## Results for crystals that contain lead: minimum direct gaps

This table gives the minimum direct gaps for 9 crystals that contain lead. The values come from calculations with rSCAN, done in VASP. The structures used here come from an earlier relaxation with PBE. The mean atomic mass follows directly from the formula. No calculation is needed for it.

| crystal | minimum direct gap (eV) | mean atomic mass (u) |
|---|---|---|
| BaZr2PbO6 (Amm2) | 4.3 | 62 |
| BaTi2PbO6 (Amm2) | 3.1 | 54 |
| HfPbO3 (cubic perovskite) | 2.9 | 87 |
| Pb5Se4S (Immm) | 0.7 | 138 |
| CdPbSeS (Cm) | 1.8 | 108 |
| PbTiO3 (Amm2) | 3.0 | 61 |
| Pb5SeS4 (C2/m) | 0.7 | 124 |
| CdPbTe2 (Pmn2_1) | 1.2 | 144 |
| BaHf2PbO6 (Amm2) | 4.3 | 80 |

In most cases, a higher mean atomic mass goes with a smaller minimum direct gap. Compare BaHf2PbO6 with PbTiO3. The mean atomic mass is higher for BaHf2PbO6 (80 u) than for PbTiO3 (61 u). Still, the minimum direct gap of BaHf2PbO6 is larger, at 4.3 eV against 3.0 eV. The 5 crystals that contain oxygen have a mean minimum direct gap of 3.5 eV. For the others, the mean is 1.1 eV.